Values of band gap and volume per atom in crystals of space group Cmc2_1

The 12 crystals of space group Cmc2_1 in the table below were calculated with PBEsol in Quantum ESPRESSO 7.5, and for each we give the band gap and volume per atom.

```
crystal    band gap (eV)  volume per atom (Å³)
Ga3As2N            0.668                  18.1
Ba2InSbS5          1.064                  26.2
NaCuO2             1.079                  11.9
Rb2S3              1.237                  28.8
Zn3Se2S            1.556                  21.3
Ti3N2O3            1.770                  11.4
Zr3N2O3            2.781                  14.2
LiGe2N3            2.909                  11.1
Hf3N2O3            3.271                  13.8
Mg2PN3             3.615                  10.8
Li2GeO3            3.700                  10.6
Al2O3              4.161                  13.3
```

As a rule, though not a strict one, the volume per atom decreases as the band gap increases. One exception is given by Rb2S3 and Ga3As2N: the band gap is larger for Rb2S3 (1.237 eV) than for Ga3As2N (0.668 eV), while the volume per atom is larger for Rb2S3 (28.8 Å³) than for Ga3As2N (18.1 Å³). Rb2S3 has the largest volume per atom in the table, at 28.8 Å³, and Li2GeO3 has the smallest volume per atom, at 10.6 Å³. The mean volume per atom is 25.4 Å³ among the 3 entries that contain sulfur and 12.8 Å³ among those that do not. For Ba2InSbS5 and NaCuO2 the band gap is nearly the same, 1.064 eV and 1.079 eV, whereas the volume per atom differs clearly: 26.2 Å³ for Ba2InSbS5 and 11.9 Å³ for NaCuO2.

Calculations with PBEsol usually give band gaps below the measured values.